## Calculated mean nearest-neighbour distance and work function for films with (110) faces that contain copper

For this comparison I took 8 films with (110) faces that contain copper and calculated their mean nearest-neighbour distance and work function with PBEsol, using Quantum ESPRESSO.

| crystal | crystal structure | film | mean nearest-neighbour distance (Å) | work function (eV) |
|---|---|---|---|---|
| ZnNi2Cu(110) | Heusler | 8.0 Å | 2.417 | 4.9 |
| Al4Cu3Pt2(110) | – | 12 Å, Pt at the surface | 2.438 | 4.9 |
| Cu(110) | – | 10 Å, Cu at the surface | 2.474 | 4.6 |
| AlGaCu(110) | – | 8 Å, Al at the surface | 2.486 | 4.7 |
| CoCuAg2(110) | P4mm | 5.8 Å | 2.506 | 4.5 |
| Al3CuRu(110) | I4mm | 6.6 Å | 2.540 | 4.6 |
| AlCu(110) | – | 14 Å, Al at the surface | 2.556 | 4.5 |
| ScInCu2(110) | Heusler | 4.5 Å | 2.660 | 4.0 |

The mean nearest-neighbour distances range from 2.417 Å for ZnNi2Cu(110) up to 2.660 Å for ScInCu2(110). Crystals with a larger work function mostly turn out to have a smaller mean nearest-neighbour distance. The rule does not hold for AlGaCu(110) compared with Cu(110). Its work function is larger (4.7 eV versus 4.6 eV), but its mean nearest-neighbour distance is larger (2.486 Å versus 2.474 Å).